Calculated bulk modulus, density, maximum zone-centre phonon frequency without LO shift and transverse speed of sound of crystals of three elements

My calculations with PBEsol in Quantum ESPRESSO gave the bulk modulus, density, maximum zone-centre phonon frequency without LO shift and transverse speed of sound of the 10 crystals of three elements shown in the table.

| crystal | structure | bulk modulus (GPa) | density (g/cm³) | max. phonon at Γ, no LO shift (cm⁻¹) | transverse speed of sound (km/s) |
|---|---|---|---|---|---|
| InB2N3 | P3m1 | 231 | 5.7 | 1211.88 | 4.40 |
| Y2Si2O7 | C2/m | 145 | 4.0 | 1062.84 | 3.83 |
| CdP2O6 | P-31m | 179 | 5.1 | 880.75 | 4.15 |
| ScNbO4 | Cmmm | 199 | 4.8 | 795.83 | 4.42 |
| VMo2N3 | R32 | 376 | 8.4 | 611.08 | 5.24 |
| NaInF2 | R-3m | 50 | 4.8 | 428.31 | 2.03 |
| Al4As3P | P-43m | 76 | 3.4 | 395.73 | 3.48 |
| TaCo2Mo | Cmmm | 264 | 12.6 | 266.79 | 2.63 |
| TiNbRu6 | P4/mmm | 285 | 11.1 | 235.52 | 3.43 |
| Ca3AsI3 | Pm-3m | 33 | 4.1 | 187.28 | 2.23 |

In general I found that a higher bulk modulus goes together with a higher density, but not in every case. For Y2Si2O7 and NaInF2, the relation is reversed. The bulk modulus of Y2Si2O7 is higher (145 GPa against 50 GPa), but its density is lower (4.0 g/cm³ against 4.8 g/cm³). I found the highest bulk modulus for VMo2N3, at 376 GPa, while the lowest belongs to Ca3AsI3, at 33 GPa.